### Calculated change in volume per atom and distance to the site's neighbours of nitrogen-doped crystals that contain carbon

We calculated the change in volume per atom and distance to the site's neighbours of 14 nitrogen-doped crystals that contain carbon with MACE-MPA-0, using MACE, and collected the results in the table.

| crystal | crystal structure | defect | change in volume (%) | mean distance to neighbours (Å) |
|---|---|---|---|---|
| TaSiC2 | P3m1 | N-doped, cell of 32 atoms | -0.7 | 2.020 |
| Si5GeC4 | Cm | N-doped, cell of 30 atoms | 0.0 | 1.996 |
| Ti2Si3C5 | Cm | N-doped, cell of 30 atoms | -0.9 | 1.930 |
| Ta2GaC | P6_3/mmc | N-doped, cell of 32 atoms | -0.4 | 2.189 |
| Si4Ge3C | Cm | N-doped, cell of 32 atoms | 1.6 | 2.159 |
| Si4SnC5 | P3m1 | N-doped, cell of 30 atoms | -0.5 | 1.980 |
| Al4C3 | R-3m | N-doped, −1.5% biaxial strain in the (0001) plane, cell of 28 atoms | 0.4 | 1.910 |
| Ti2AlC | P6_3/mmc | N-doped, cell of 32 atoms | -0.6 | 2.092 |
| ZrSiC2 | R3m | N-doped, cell of 28 atoms | -0.4 | 1.991 |
| Rb2PtC2 | P-3m1 | N-doped, cell of 30 atoms | 0.5 | 1.223 |
| HfSi4C5 | I-4 | N-doped, cell of 40 atoms | -0.6 | 1.962 |
| SrHfB2C2 | P-3m1 | N-doped, cell of 24 atoms | 1.3 | 1.833 |
| TaC | I4/mmm | N-doped, −2% biaxial strain in the (001) plane, cell of 32 atoms | 0.0 | 2.253 |
| ZrHfC2 | P4/mmm | N-doped, cell of 32 atoms | -0.6 | 2.348 |

Start with the extremes: the change in volume per atom is largest for N-doped Si4Ge3C, at 1.6 %, and smallest for N-doped Ti2Si3C5, at -0.9 %. Compare the distance to the site's neighbours and change in volume per atom columns: no clear pattern links them. N-doped Ta2GaC and N-doped Si4Ge3C have nearly the same distance to the site's neighbours (2.189 Å and 2.159 Å), but their change in volume per atom differs clearly: -0.4 % against 1.6 %.